We calculated the density and volume per atom of 11 crystals that contain tellurium with PBE, using VASP, and list them in the table. Only the mean atomic mass is not a calculated result. It is obtained from the formula.

```
crystal   structure  density (g/cm³)  volume per atom (Å³)  mean atomic mass (u)
BaTe      NiAs type             4.97                  44.3                132.47
CdSn2Te3        R32             6.39                  31.7                122.10
Cd3Te2          R32             6.04                  32.6                118.49
Cd4Te         Im-3m             5.62                  34.1                115.45
MgCd3Te4      I-42m             5.06                  35.8                108.99
MgCd2Te3       Immm             5.33                  32.8                105.32
Zn3CdTe4      P-4m2             5.47                  31.1                102.37
Sc2GeTe5       Cmmm             5.00                  33.3                100.07
Te2Br3        P-3m1             4.50                  36.6                 98.98
In2TeBr4       P6mm             3.61                  44.5                 96.69
Sc2GeTe2     P4/mmm             3.29                  42.2                 83.55
```

The volume per atom and the density largely run against each other: a larger volume per atom usually comes with a lower density. One exception is Cd3Te2, which has a larger volume per atom than Zn3CdTe4 (32.6 Å³ against 31.1 Å³) but a higher density (6.04 g/cm³ against 5.47 g/cm³). Although Cd3Te2 has the larger volume per atom, it is the denser of the two, because its atoms are heavier on average: 118.49 u against 102.37 u for Zn3CdTe4. Since density is the mean atomic mass divided by the volume per atom, this heavier mass is what outweighs the extra room. Although the volume per atom of BaTe (44.3 Å³) is close to that of In2TeBr4 (44.5 Å³), their densities differ clearly: 4.97 g/cm³ against 3.61 g/cm³.